**Tellurium-doped crystals that contain selenium and their calculated gap between filled and empty levels and substitution energy**

Calculated values of gap between filled and empty levels and substitution energy are given below for 14 tellurium-doped crystals that contain selenium. All were obtained with PBEsol using GPAW.

```
crystal      crystal structure                             defect  gap between filled and empty levels (eV)  substitution energy (eV)
BeSe               zinc blende         Te-doped, cell of 54 atoms                                      2.38                     1.180
MnSe                      R-3m         Te-doped, cell of 28 atoms                                      0.27                     0.780
K3BaSe2Cl               P4/mmm         Te-doped, cell of 28 atoms                                      0.00                     2.955
Cu2ZnSnSe4               I-42m         Te-doped, cell of 32 atoms                                      0.00                     1.879
Ag2Se               P2_12_12_1         Te-doped, cell of 24 atoms                                      0.00                     0.115
TaCu3Se4                 P-43m         Te-doped, cell of 32 atoms                                      1.46                     0.513
Hf3Se5S                      –  Te-doped, sheet, cell of 36 atoms                                      0.39                     1.268
Al2Se3                      Cc         Te-doped, cell of 30 atoms                                      1.44                     0.865
SrLi4Se2Br2             P4/mmm         Te-doped, cell of 36 atoms                                      2.50                     0.855
RbKSe3                      P1         Te-doped, cell of 30 atoms                                      0.61                     0.387
MgZnSeS                   P3m1         Te-doped, cell of 36 atoms                                      1.83                     0.704
Pt3Se4S2                     –  Te-doped, sheet, cell of 27 atoms                                      1.27                     0.167
TiSeS                        –  Te-doped, sheet, cell of 36 atoms                                      0.00                     1.122
Cd6Se5S                   P3m1         Te-doped, cell of 36 atoms                                      0.48                     0.489
```

Although Te-doped Al2Se3 and Te-doped SrLi4Se2Br2 have almost equal substitution energies, 0.865 eV and 0.855 eV, their gaps between filled and empty levels are clearly different, at 1.44 eV and 2.50 eV. Within this set of crystals, the gap between filled and empty levels shows no evident dependence on the substitution energy.

For the defect energies, neutral defects and exchange of atoms with the pure elements are assumed.